## Calculated Poisson's ratio, lattice parameter c and Debye temperature of crystals of space group Cm

The table lists the Poisson's ratio, lattice parameter c and Debye temperature of 11 crystals of space group Cm. All values were calculated with PBE in Quantum ESPRESSO. Such results say nothing about whether each crystal can actually be made. Some of the crystals have so far been described only on paper.

| crystal | Poisson's ratio | c (Å) | elastic Debye temperature (K) |
|---|---|---|---|
| AlGaInP3 | 0.26 | 5.6550 | 393 |
| NaLi2C3N3O3 | 0.35 | 5.1459 | 269 |
| NaSiGeN3 | 0.25 | 5.0521 | 716 |
| Sc2AlGaN4 | 0.24 | 5.3527 | 765 |
| NaLiSi2Ge2N6 | 0.24 | 5.0186 | 723 |
| Si10GeSn | 0.21 | 6.8399 | 510 |
| CsRbNa2H4O4 | 0.30 | 6.3006 | 171 |
| B4PN3 | 0.14 | 4.7937 | 1494 |
| Al4AsP3 | 0.26 | 6.8103 | 491 |
| Al4SbAs2P | 0.25 | 7.0989 | 376 |
| MgZn4CdO6 | 0.36 | 5.3597 | 375 |

Crystals with a higher Debye temperature tend to have a lower Poisson's ratio. The trend does not hold for Al4AsP3 relative to Al4SbAs2P. The Debye temperature is higher for Al4AsP3 (491 K) than for Al4SbAs2P (376 K). The Poisson's ratio of Al4AsP3 (0.26) is nonetheless higher than that of Al4SbAs2P (0.25). Al4SbAs2P and MgZn4CdO6 have nearly the same Debye temperature, 376 K and 375 K. Their Poisson's ratios differ clearly, at 0.25 and 0.36. Crystals that contain oxygen number 3 in this table. Their mean Debye temperature is 272 K, compared with 684 K for the others.